# Surface energy and minimum direct gap of films with (001) faces

For 9 films with (001) faces we calculated surface energy and minimum direct gap with PBEsol, using ABINIT, and collected the results in the table.

| crystal | crystal structure | film | surface energy (J/m²) | minimum direct gap (eV) |
|---|---|---|---|---|
| LiF(001) | rock salt | 4.0 Å | 0.35 | 7.010 |
| LiI(001) | rock salt | 11.8 Å | 0.12 | 4.309 |
| ZrHfO4(001) | P2_1/c | 5.4 Å | 1.36 | 3.583 |
| LiAlO2(001) | P4_12_12 | 4.7 Å | 1.70 | 3.500 |
| SiGeO4(001) | P2_1 | 7.0 Å | 1.57 | 2.984 |
| BaH2(001) | Pnma | 15.5 Å | 0.51 | 2.699 |
| CaS(001) | rock salt | 8.5 Å | 0.50 | 2.361 |
| BaO(001) | rock salt | 8.4 Å | 0.41 | 2.198 |
| Sc4InN5(001) | I4/m | 4.5 Å | 1.18 | 1.423 |

For these crystals, the minimum direct gap and the surface energy show no evident connection. Of all entries, LiF(001) has the largest minimum direct gap (7.010 eV) and Sc4InN5(001) the smallest minimum direct gap (1.423 eV). The 3 crystals that contain lithium have a mean minimum direct gap of 4.940 eV. The others average 2.541 eV.